### Lattice parameter a and density across crystals of space group R3m that contain oxygen

Using SIESTA with revPBE, the lattice parameter a and density were calculated for 8 crystals of space group R3m that contain oxygen, and the results are collected below.

| crystal | a (Å) | density (g/cm³) |
|---|---|---|
| ZrSi3O8 | 5.51 | 2.04 |
| NaNbO3 | 5.67 | 4.18 |
| BaSrTi2O6 | 5.70 | 5.24 |
| Si3SnO8 | 5.50 | 2.26 |
| Si3GeO8 | 5.40 | 2.11 |
| KNbO3 | 5.79 | 4.33 |
| TiSi3O8 | 5.44 | 1.86 |
| HfSi3O8 | 5.50 | 2.65 |

- A larger lattice parameter a is, for the most part, accompanied by a higher density.
- ZrSi3O8 and Si3SnO8 run against this tendency. The lattice parameter a of ZrSi3O8 is larger (5.51 Å against 5.50 Å), yet its density is lower (2.04 g/cm³ against 2.26 g/cm³).
- Averaged over the 5 crystals that contain silicon, the lattice parameter a is 5.47 Å. For the remaining crystals the mean is 5.72 Å.

A slight overestimate of volume is typical of revPBE, and the densities are accordingly somewhat lower than measured.